Crystals that contain strontium compared by band gaps

The values of band gaps in this table are calculated, not measured. They come from r2SCAN runs in GPAW 26.7.0 for 9 crystals that contain strontium. Structures were relaxed beforehand with PBE. The column of mean atomic mass comes from the formula, not from the calculations.

| crystal | structure | band gap (eV) | mean atomic mass (u) |
|---|---|---|---|
| Sr2AsH | P4/mmm | 0.000 | 62.79 |
| SrAlGe | P-6m2 | 0.000 | 62.41 |
| NaSr2CBr | P4mm | 0.000 | 58.03 |
| SrAgOF | P4/nmm | 0.661 | 57.62 |
| BaSrHfTiO6 | Cm | 3.213 | 54.73 |
| Sr2TiPbO6 | P4/mmm | 0.535 | 52.63 |
| Sr2ZrTiO6 | P4/mmm | 2.774 | 41.03 |
| SrCaF4 | P4/mmm | 7.433 | 33.95 |
| Sr2FeH6 | Fm-3m | 1.819 | 26.35 |

The band gap tends to fall as the mean atomic mass rises. Some crystals do not follow this. Compare BaSrHfTiO6 with Sr2FeH6. The mean atomic mass of BaSrHfTiO6 is higher, at 54.73 u versus 26.35 u. Its band gap, at 3.213 eV versus 1.819 eV, is larger all the same.